For this report I calculated the degree of spin polarisation near the Fermi level and density of states near the Fermi level of 8 crystals of space group C2/m that contain oxygen with r2SCAN, using VASP 6.6.1, and the results are collected in the table. For the geometry of each crystal I used structures relaxed earlier with PBEsol. The column with the mean atomic mass only depends on the formula, so it is not a calculated result. Calculations like these do not show whether all of these crystals can actually be made, and some of them exist only on paper.

```
crystal    degree of spin polarisation (%)  DOS within 0.2 eV of the Fermi level (states/eV per atom)  mean atomic mass (u)
RuSnPb2O6                              100                                                        0.3                  73.0
FeRuBi2O6                               83                                                        0.3                  67.1
AlRuBi2O6                               86                                                        0.2                  64.2
Sr2RuSnO6                              100                                                        0.4                  49.1
TiFe2BiO6                               53                                                        0.2                  46.5
Sr2ZrRuO6                              100                                                        0.3                  46.4
AlFeSb2O6                               59                                                        0.3                  42.2
CrCo2CuO4                                4                                                        0.1                  37.2
```

When I compared the density of states near the Fermi level with the degree of spin polarisation near the Fermi level, a higher density of states near the Fermi level was most of the time linked to a higher degree of spin polarisation near the Fermi level. For AlFeSb2O6 and AlRuBi2O6, the relation is reversed. The density of states near the Fermi level of AlFeSb2O6 is higher (0.3 states/eV per atom against 0.2 states/eV per atom), but its degree of spin polarisation near the Fermi level is lower (59 % against 86 %). If I only take the 5 crystals that contain ruthenium, the mean degree of spin polarisation near the Fermi level is 94 %. The other crystals give a mean of 39 %.